For 14 crystals that contain niobium, the shear modulus, electronic permittivity, static permittivity and formation energy were calculated with PBEsol in VASP 6.6.1, and the results are collected in the table.

| crystal | shear modulus (GPa) | electronic relative permittivity | static relative permittivity | formation energy (eV/atom) |
|---|---|---|---|---|
| Na3NbS4 (P-43m) | 3.2 | 2.37 | 3.3 | -1.043 |
| TaNbP2O10 (P4mm) | 67.3 | 4.16 | 12.3 | -2.578 |
| Lu2TaNbSi4O16 (P-4m2) | 105.1 | 4.31 | 13.0 | -3.090 |
| NbBiO4 (I4_1/amd) | 33.9 | 5.29 | 88.1 | -2.112 |
| NbAg3S4 (P-43m) | 14.6 | 5.30 | 5.6 | -0.480 |
| Nb2GaInO8 (P2) | 68.2 | 5.39 | 24.4 | -2.384 |
| NbGaO4 (P2/c) | 78.9 | 5.49 | 26.1 | -2.441 |
| KBaNbPbO6 (F-43m) | 81.8 | 5.72 | 36.7 | -2.236 |
| LiTaNbAgO6 (R3) | 56.0 | 6.18 | 53.8 | -2.343 |
| NbCu3S4 (P-43m) | 28.1 | 6.71 | 7.0 | -0.628 |
| NbAg3Te2S2 (Cmm2) | 14.1 | 6.81 | 7.2 | -0.188 |
| NbCu3SeS3 (R3m) | 27.4 | 7.02 | 7.3 | -0.597 |
| NbCu3Te4 (P-43m) | 23.9 | 10.69 | 11.1 | -0.251 |
| NbFeAs (half-Heusler) | 103.4 | 22.87 | 40.6 | -0.601 |

- Crystals with a higher static permittivity tend to have a higher shear modulus as well.
- One counterexample is NbBiO4, whose static permittivity of 88.1 is higher than that of Lu2TaNbSi4O16 (13.0), although its shear modulus, 33.9 GPa, is lower than the 105.1 GPa of Lu2TaNbSi4O16.
- On average, the shear modulus is 17.5 GPa for the 5 crystals that contain sulfur and 68.7 GPa for the rest.
- Among these crystals, the shear modulus is highest for Lu2TaNbSi4O16 and lowest for Na3NbS4, at 105.1 GPa and 3.2 GPa respectively.

These calculations say nothing about whether each crystal can be made, and some of the crystals exist only on paper.